We calculated the formation energy and net spin moment per atom outside the frozen 4f shells of 6 crystals that contain germanium with PBE, using VASP 6.6.1, and list them in the following table. Unlike the calculated columns, the mean atomic mass comes from the formula.

| crystal | mean atomic mass (u) | formation energy (eV/atom) | net moment per atom, without frozen 4f (μB) |
|---|---|---|---|
| PrCo9Ge2 (I4_1/amd) | 68.0 | -0.128 | 0.83 |
| TbMnGe2 (Immm) | 89.8 | -0.440 | 0.62 |
| Er2Fe3Ge5 (Ibam) | 86.5 | -0.466 | 0.00 |
| ErTi2Fe3Ge3 (Ima2) | 72.0 | -0.495 | 0.03 |
| PrSmV4Ge4 (P4/mmm) | 78.6 | -0.506 | 0.00 |
| Dy7InCo4Ge12 (P4/m) | 98.3 | -0.683 | 0.00 |

The highest formation energy in the table belongs to PrCo9Ge2 (-0.128 eV/atom), the lowest formation energy to Dy7InCo4Ge12 (-0.683 eV/atom). Crystals with a higher formation energy tend to have a larger net spin moment per atom outside the frozen 4f shells as well. Exceptions exist. One is Er2Fe3Ge5, whose formation energy of -0.466 eV/atom is higher than the -0.495 eV/atom of ErTi2Fe3Ge3, while its net spin moment per atom outside the frozen 4f shells of 0.00 μB is smaller than the 0.03 μB of ErTi2Fe3Ge3.